### Computed band gaps across crystals that contain indium

For 15 crystals that contain indium, the table gives band gaps. The values come from HSE06 calculations that I run in VASP. I relaxed the crystal structures beforehand with PBEsol, a different method from the one behind these values. No calculation goes into the mean atomic mass. The formula fixes it.

```
crystal	structure	mean atomic mass (u)	band gap (eV)
ScAlIn2O6	P-6m2	40	3.9
AlIn3O6	R3	47	3.4
ScInN2	R-3m	47	3.1
YAlIn2N4	R-3m	50	2.7
In2O3	C2/m	56	2.5
AlGaIn2P4	Pmm2	56	2.2
Al4InP5	R3m	38	1.8
ScGaInN3	Pm	45	1.8
GaIn3P4	Pmm2	67	1.7
AlGaInAs3	Fdd2	73	1.4
Al2InAsP2	P3m1	51	1.4
Ga4InAs5	I-4m2	77	1.1
AlIn2Sb3	P3m1	104	1.0
GaIn3As2P2	Pm	78	0.9
BaInP	P6_3/mmc	94	0.0
```

As a rule, though not a strict one, a crystal with a higher mean atomic mass has a smaller band gap. Against this tendency, AlIn3O6 has a higher mean atomic mass than Al4InP5 (47 u against 38 u) and yet a larger band gap (3.4 eV against 1.8 eV). YAlIn2N4 and ScGaInN3 break the trend too: YAlIn2N4 has the higher mean atomic mass (50 u against 45 u), yet its band gap of 2.7 eV is larger than the 1.8 eV of ScGaInN3. Of all the crystals here, ScAlIn2O6 comes out with the largest band gap (3.9 eV), while BaInP has the smallest (0.0 eV).